Computed elastic constant C33, elastic constant C13, mean nearest-neighbour distance and shear modulus across crystals that contain magnesium

This table gathers calculated values of elastic constant C33, elastic constant C13, mean nearest-neighbour distance and shear modulus for 14 crystals that contain magnesium. The calculations used PET-OMat-S+D3(BJ) and were run in UPET.

\begin{tabular}{lrrrrr}
\hline
crystal & structure & C33 (GPa) & C13 (GPa) & mean nearest-neighbour distance (Å) & shear modulus (GPa) \\
\hline
MgGeN2 & P3m1 & 299 & 58 & 1.88 & 72.9 \\
MgSiP2 & I-42d & 76 & 67 & 2.31 & 32.5 \\
Mg3As2 & P-3m1 & 88 & 36 & 2.65 & 27.8 \\
MgZn2SeS2 & P3m1 & 115 & 41 & 2.36 & 23.9 \\
MgZnSe2 & R3m & 95 & 36 & 2.48 & 19.7 \\
Mg3Sb2 & P-3m1 & 77 & 30 & 2.86 & 19.3 \\
Mg3HgSeS3 & P3m1 & 87 & 40 & 2.47 & 15.9 \\
Mg3Bi2 & P-3m1 & 75 & 28 & 2.95 & 14.9 \\
Mg4Te2SeS & P-42m & 55 & 39 & 2.56 & 13.3 \\
MgCd2Te2Se & P3m1 & 67 & 29 & 2.70 & 12.5 \\
MgZnCd3Te5 & R3m & 68 & 28 & 2.75 & 12.3 \\
MgCd2Te3 & I-4m2 & 45 & 34 & 2.80 & 10.9 \\
Mg4Te3Se & P3m1 & 59 & 29 & 2.69 & 10.8 \\
MgMnTe2 & P3m1 & 58 & 28 & 2.72 & 9.5 \\
\hline
\end{tabular}

In this set, the mean nearest-neighbour distance spans 1.88 Å (MgGeN2) to 2.95 Å (Mg3Bi2). The elastic constant C13 and the mean nearest-neighbour distance broadly move in opposite directions: where the elastic constant C13 is higher, the mean nearest-neighbour distance is mostly smaller. An exception appears for Mg3Sb2 and MgMnTe2, where Mg3Sb2 has the higher elastic constant C13 (30 GPa against 28 GPa) but a larger mean nearest-neighbour distance (2.86 Å against 2.72 Å). Likewise, MgCd2Te3 combines a higher elastic constant C13 than MgCd2Te2Se (34 GPa compared with 29 GPa) with a mean nearest-neighbour distance that is larger (2.80 Å compared with 2.70 Å). Down a single group of the periodic table, the mean nearest-neighbour distance climbs step by step: Mg3As2 2.65 Å, Mg3Sb2 2.86 Å, Mg3Bi2 2.95 Å.